What follows is a table of band gaps for 14 crystals that contain zinc, computed with revPBE+D3 in GPAW 26.7.0. All calculations start from structures already relaxed with PBE. Mean atomic mass in the table comes from the formula, not from the calculations.

```
crystal      structure  band gap (eV)  mean atomic mass (u)
ZnCd2SeS2         P3m1           1.15                  72.2
MgZnSe2           P3m1           1.65                  61.9
Zn2CuO3           P3m1           0.00                  40.4
ZnSnH6            Imma           0.23                  23.8
Mg3ZnO4         P4/mmm           2.55                  25.3
MgZn2O3           P3m1           1.32                  33.8
ZnGeH6            Imma           0.23                  18.0
ZnIn2O4         spinel           1.26                  51.3
ZnIn4CdO8        F-43m           1.08                  54.6
ZnS        zinc blende           2.13                  48.7
ZnCdSe2            R3m           0.72                  83.9
Mg3ZnO4           Cmmm           3.27                  25.3
Mg3ZnO4           C2/m           3.15                  25.3
Mg3ZnO4          Pm-3m           2.21                  25.3
```

There's no obvious connection between mean atomic mass and band gap in these numbers. The largest band gap in the table belongs to Mg3ZnO4 (Cmmm) at 3.27 eV, and the smallest to Zn2CuO3 at 0.00 eV.